The table below lists the change in volume per atom and density of states near the Fermi level of 18 point defects in crystals that contain silicon. All values were calculated with PBE in GPAW 26.7.0.

```
crystal     crystal structure                                           defect  change in volume (%)  DOS within 0.4 eV of the Fermi level (states/eV per atom)
Si3Ge5C4                   Pm                                           10% Ga                 −0.26                                                      0.076
WSi2                   I4/mmm  25% Ni, −3.6% biaxial strain in the (001) plane                  3.41                                                      0.790
Si3Ge4C                    Pm                                         12.5% Sb                  3.49                                                      0.190
Si2Ge3C                  P3m1                       Ga-doped, cell of 24 atoms                  0.62                                                      0.127
SiGe2Pb                   R3m                                         14.3% Ga                 −2.74                                                      0.167
Si3C                    P-4m2                                          4.17% P                 −0.28                                                      0.116
Si4GeC3                  Amm2                                          16.7% B                  2.56                                                      0.106
SrPtSi                  P2_13                                           25% Ca                 −1.75                                                      0.274
TiNiSi                 P4/nmm                                            25% V                 −1.89                                                      0.722
LaTiSi2                Pmc2_1                                         12.5% Nb                 −0.05                                                      0.777
WSiGe                    I4mm                       Hf-doped, cell of 27 atoms                  1.80                                                      0.257
Si5Sn3                   P3m1                       Mg-doped, cell of 32 atoms                  1.22                                                      0.146
TaSiC2                   P3m1                                          16.7% V                 −1.86                                                      0.328
Co2Ni2SiGe                 Pm                                           25% Au                  6.94                                                      0.744
Ti2SiGe                  Pmmm                                           25% Al                  0.60                                                      0.659
ZrNbSi2                Pmc2_1                                           25% Sc                 −0.23                                                      0.452
ZrTiSi2                P2_1/m    25% Zn, +1% biaxial strain in the (100) plane                  1.43                                                      0.598
Si2GeC                    R3m                                          14.3% P                 −0.53                                                      0.172
```

Sorting the crystals by change in volume per atom leaves their densities of states near the Fermi level without a recognizable pattern. Among these crystals, WSi2 with 25% Ni reaches the highest density of states near the Fermi level. The crystal with the lowest density of states near the Fermi level is Si3Ge5C4 with 10% Ga.

The change in volume per atom hardly separates TiNiSi with 25% V (−1.89 %) from TaSiC2 with 16.7% V (−1.86 %). The density of states near the Fermi level does, with 0.722 states/eV per atom against 0.328 states/eV per atom. For the 4 crystals that contain titanium, the mean density of states near the Fermi level is 0.689 states/eV per atom. It is 0.282 states/eV per atom for all other crystals.